# Calculated mean nearest-neighbour distance, density of states near the Fermi level and band gap of films that contain magnesium

Below are calculated values of the mean nearest-neighbour distance, density of states near the Fermi level and band gap for 10 films that contain magnesium. The method is r2SCAN, and the program is the unnamed code.

```
crystal          crystal structure                    film  mean nearest-neighbour distance (Å)  DOS within 0.2 eV of the Fermi level (states/eV per atom)  band gap (eV)
MgSc(110)                CsCl type                  10.1 Å                                 3.10                                                      1.394           0.00
MgPd2Pt5(100)               I4/mmm                   5.8 Å                                 2.71                                                      1.308           0.00
Mg3Mn3Ir2(0001)                  –  8 Å, Mg at the surface                                 2.42                                                      0.793           0.00
MgNi2Sn(110)               Heusler                   8.6 Å                                 2.57                                                      0.532           0.00
MgNbPt2(110)                P4/mmm                   6.1 Å                                 2.76                                                      0.529           0.00
MgIn3(100)                  I4/mmm                   9.2 Å                                 3.20                                                      0.444           0.00
MgAl(11-20)                   R-3m                   9.2 Å                                 2.86                                                      0.373           0.00
Mg3ZnIn2(010)                P-62m                   5.0 Å                                 2.94                                                      0.361           0.00
MgB2(10-11)                 P6/mmm                  10.6 Å                                 1.94                                                      0.226           0.00
MgHgS2(110)                 P4/mmm                  16.3 Å                                 2.64                                                      0.155           0.00
```

For these crystals, the mean nearest-neighbour distance and the density of states near the Fermi level appear unrelated. At the top of the range in mean nearest-neighbour distance stands MgIn3(100), with 3.20 Å. At the bottom stands MgB2(10-11), with 1.94 Å.